Table of band gap and electron affinity for films that contain silver

The table lists band gap and electron affinity for 6 films that contain silver, calculated with HSE06 in VASP. The crystal structures were relaxed beforehand with PBEsol.

<table>
<tr><th>crystal</th><th>crystal structure</th><th>film</th><th>band gap (eV)</th><th>electron affinity (eV)</th></tr>
<tr><td>LiAgCl2(11-20)</td><td>R3m</td><td>8.0 Å</td><td>4.36</td><td>3.21</td></tr>
<tr><td>NaAgCl2(001)</td><td>–</td><td>11 Å, Na at the surface</td><td>3.27</td><td>2.38</td></tr>
<tr><td>ScAgS2(11-20)</td><td>R3m</td><td>3.7 Å</td><td>3.06</td><td>3.38</td></tr>
<tr><td>AgBiS2(11-20)</td><td>R-3m</td><td>8.3 Å</td><td>2.48</td><td>3.17</td></tr>
<tr><td>CuAgCl2(001)</td><td>–</td><td>11 Å, Cu at the surface</td><td>2.38</td><td>4.14</td></tr>
<tr><td>AgIO4(100)</td><td>I-42m</td><td>7.8 Å</td><td>1.49</td><td>5.94</td></tr>
</table>

Of all entries, LiAgCl2(11-20) has the largest band gap, 4.36 eV, and AgIO4(100) the smallest, 1.49 eV. A larger band gap is mostly accompanied by a smaller electron affinity. Compare LiAgCl2(11-20) (band gap 4.36 eV, electron affinity 3.21 eV) with NaAgCl2(001) (band gap 3.27 eV, electron affinity 2.38 eV). Here the crystal with the larger band gap has the larger electron affinity. For the subset of 3 crystals that contain chlorine, the average band gap is 3.34 eV. The complementary subset averages 2.34 eV.